Crystals that contain magnesium: formation energy, volume per atom, effective electron mass and minimum direct gap

Below, 6 crystals that contain magnesium are listed together with their formation energy, volume per atom, effective electron mass and minimum direct gap. All values were obtained from calculations with BLYP+D3 in SIESTA 5.4.2.

| crystal | structure | formation energy (eV/atom) | volume per atom (Å³) | electron mass (mₑ) | minimum direct gap (eV) |
|---|---|---|---|---|---|
| NaLaMg4P4 | P2/m | -1.13 | 22.1 | 0.45 | 1.0 |
| NaLaMg4As4 | P2/m | -1.11 | 23.7 | 0.41 | 1.0 |
| MgCdCl4 | C2/m | -1.93 | 23.7 | 0.47 | 3.9 |
| MgGeAs2 | Pna2_1 | -0.45 | 25.2 | 0.07 | 0.6 |
| NaLaMg4Sb4 | P2/m | -0.80 | 28.8 | 0.34 | 0.6 |
| NaLaMg4Bi4 | P2/m | -0.62 | 30.5 | 0.23 | 0.6 |

Sorted by effective electron mass, the crystals stand in precisely the reverse of the order obtained by sorting them by formation energy. The formation energy increases at every step of the series NaLaMg4P4 -1.13 eV/atom, NaLaMg4As4 -1.11 eV/atom, NaLaMg4Sb4 -0.80 eV/atom, NaLaMg4Bi4 -0.62 eV/atom, in which a single element moves down its group. Values of formation energy extend from -1.93 eV/atom, calculated for MgCdCl4, up to -0.45 eV/atom, calculated for MgGeAs2.